# Computed volume per atom and density for a set of crystals that contain tungsten

Listed in the table are the volume per atom and density of 8 crystals that contain tungsten, computed with PBE using the VASP code.

```
crystal	volume per atom (Å³)	density (g/cm³)
WSe3 (P4/ncc)	32.802	5.3
MnZnAl9W (P-6m2)	16.101	4.7
TiTaAl9W (Fmm2)	15.591	5.8
VW2Si3Ge3 (Cm)	14.323	9.3
WO3 (ReO3 type)	14.095	6.8
WMo3N2 (Cm)	12.192	11.3
Ta3WO8 (P2/m)	11.847	10.0
ZrW2C3 (P-3m1)	11.206	12.2
```

Crystals with a larger volume per atom tend to have a lower density, although the trend is not strict. WSe3 and MnZnAl9W are an example that does not fit. Although the volume per atom of WSe3 is larger (32.802 Å³, versus 16.101 Å³ for MnZnAl9W), its density is higher (5.3 g/cm³, versus 4.7 g/cm³). Although the atoms of WSe3 take up more room than those of MnZnAl9W, WSe3 is the denser crystal. This is because its mean atomic mass is higher, 105 u compared with 46 u. Density depends only on these two quantities, so the heavier atoms more than make up for the larger volume. WSe3 stands out with the largest volume per atom in the table (32.802 Å³), while the smallest volume per atom belongs to ZrW2C3 (11.206 Å³).

A word of caution: calculations like these say nothing about whether every crystal here can be made, and some of them are known only on paper.